All values below are calculated results, not measurements: minimum direct gap, ionisation energy and electron affinity of 10 films with (11-20) faces that contain tin, obtained with PBEsol using VASP.

| crystal | crystal structure | film | minimum direct gap (eV) | ionisation energy (eV) | electron affinity (eV) |
|---|---|---|---|---|---|
| SnPb4Se3S2(11-20) | R-3m | 4.2 Å | 1.39 | 4.642 | 3.27 |
| Sn2PbS3(11-20) | P-3m1 | 4.1 Å | 1.56 | 4.809 | 3.41 |
| Si3Sn(11-20) | R3m | 6.0 Å, H-capped | 1.37 | 4.790 | 3.42 |
| SrAlSnH(11-20) | P3m1 | 8.9 Å | 0.53 | 3.901 | 3.63 |
| Ge5Sn(11-20) | P3m1 | 8.2 Å, H-capped | 1.05 | 4.438 | 3.68 |
| Sn2SeS(11-20) | R-3m | 8.3 Å | 0.82 | 4.555 | 3.82 |
| SiSnC(11-20) | P3m1 | 3.6 Å | 1.24 | 5.145 | 4.06 |
| SnGeSiC(11-20) | P3m1 | 7.4 Å | 0.27 | 4.605 | 4.34 |
| LiZnSnAs2(11-20) | – | 8 Å, Zn at the surface | 0.33 | 4.630 | 4.44 |
| ZnSnSbAs(11-20) | R3m | 8.5 Å | 0.50 | 4.665 | 4.46 |

In most cases, the crystal with the larger minimum direct gap has the smaller electron affinity. The tendency breaks for SiSnC(11-20) and SrAlSnH(11-20). Although the minimum direct gap of SiSnC(11-20) (1.24 eV) is larger than that of SrAlSnH(11-20) (0.53 eV), the electron affinity of SiSnC(11-20) (4.06 eV) is larger than that of SrAlSnH(11-20) (3.63 eV).

A further exception is ZnSnSbAs(11-20) against SnGeSiC(11-20). ZnSnSbAs(11-20) has 0.50 eV for minimum direct gap and SnGeSiC(11-20) has 0.27 eV, so ZnSnSbAs(11-20) has the larger minimum direct gap, while the electron affinity of ZnSnSbAs(11-20) (4.46 eV) is larger than that of SnGeSiC(11-20) (4.34 eV). Mean minimum direct gap: 1.26 eV for the 3 crystals that contain sulfur, 0.76 eV for the remaining ones. Minimum direct gap ranges from 0.27 eV for SnGeSiC(11-20) to 1.56 eV for Sn2PbS3(11-20).